**A survey of minimum direct gap and ionisation energy in films with (11-20) faces**

For 17 films with (11-20) faces, the minimum direct gap and ionisation energy were calculated with HSE06, using VASP. The results are collected in the table that follows. Relaxation of the crystal structures preceded these calculations and was carried out with PBEsol.

| crystal | crystal structure | film | minimum direct gap (eV) | ionisation energy (eV) |
|---|---|---|---|---|
| CaLiGaAs2(11-20) | P3m1 | 8.3 Å | 1.3 | 4.50 |
| TiSiC2(11-20) | P6_3mc | 8.1 Å | 1.4 | 4.69 |
| SnPb2Se3(11-20) | P-3m1 | 8.5 Å | 1.4 | 4.77 |
| Li2SnN2(11-20) | P-3m1 | 6.5 Å | 2.0 | 5.08 |
| B2SbAs(11-20) | R3m | 8.9 Å | 1.3 | 5.27 |
| Ge4SnTe2S3(11-20) | R3m | 4.0 Å | 1.6 | 5.30 |
| Ga3SbAsP(11-20) | P3m1 | 6.1 Å | 0.9 | 5.38 |
| Si2GeSn(11-20) | R3m | 4.1 Å, H-capped | 2.8 | 5.42 |
| Al3GaSb4(11-20) | R3m | 4.4 Å | 2.1 | 5.48 |
| In3SbP2(11-20) | P3m1 | 4.3 Å | 2.4 | 5.55 |
| Mg3ZnO4(11-20) | R-3m | 7.5 Å | 2.8 | 5.62 |
| MgZnHgTe3(11-20) | P3m1 | 9.0 Å | 2.2 | 5.77 |
| MgS2(11-20) | R-3m | 7.9 Å | 2.4 | 5.90 |
| AlInP2(11-20) | P3m1 | 4.0 Å | 3.0 | 6.25 |
| Al2AsP(11-20) | R3m | 3.9 Å | 3.0 | 6.31 |
| Zn2TeSe(11-20) | P3m1 | 4.1 Å | 3.7 | 6.35 |
| ZnS(11-20) | R3m | 5.7 Å | 3.9 | 6.86 |

Read row by row, the table suggests that the minimum direct gap mostly follows the ionisation energy upward. The trend fails for Ga3SbAsP(11-20) against TiSiC2(11-20): Ga3SbAsP(11-20) leads in ionisation energy (5.38 eV against 4.69 eV), but its minimum direct gap is smaller (0.9 eV against 1.4 eV). Also at odds with the trend are MgZnHgTe3(11-20) and Si2GeSn(11-20). The ionisation energy of MgZnHgTe3(11-20), 5.77 eV, is higher than that of Si2GeSn(11-20), 5.42 eV, whereas the minimum direct gap of MgZnHgTe3(11-20), 2.2 eV, is smaller than the 2.8 eV found for Si2GeSn(11-20).